Calculated substitution energy and density of states near the Fermi level of silver-doped crystals

Using PBE in VASP 6.6.1, the substitution energy and density of states near the Fermi level were calculated for 10 silver-doped crystals, and these values make up the table below.

| crystal | crystal structure | defect | substitution energy (eV) | DOS within 0.4 eV of the Fermi level (states/eV per atom) |
|---|---|---|---|---|
| Ni | fcc | Ag-doped, cell of 27 atoms | 1.158 | 1.53 |
| FeNi6Pt | P4/mmm | Ag-doped, cell of 32 atoms | 0.895 | 1.15 |
| MnPt3 | Cu3Au type | Ag-doped, cell of 32 atoms | 1.566 | 0.86 |
| Os | hcp | Ag-doped, cell of 36 atoms | 2.266 | 0.61 |
| Ti3TaSi4 | Pmmm | Ag-doped, cell of 32 atoms | 2.243 | 0.59 |
| TaRe | Cmmm | Ag-doped, cell of 32 atoms | 1.803 | 0.56 |
| Mg6AlSn | P-6m2 | Ag-doped, cell of 24 atoms | −0.170 | 0.42 |
| MgHgPtSi | P6_3mc | Ag-doped, cell of 32 atoms | −0.823 | 0.33 |
| PdPt3Si2 | C222 | Ag-doped, cell of 24 atoms | 1.567 | 0.32 |
| CaZn2Sb2 | P-3m1 | Ag-doped, cell of 30 atoms | 2.805 | 0.14 |

In this table, the substitution energy and the density of states near the Fermi level do not seem to be related in any clear way. The two ends of the range of substitution energy are Ag-doped CaZn2Sb2, with the highest substitution energy of 2.805 eV, and Ag-doped MgHgPtSi, with the lowest substitution energy of −0.823 eV.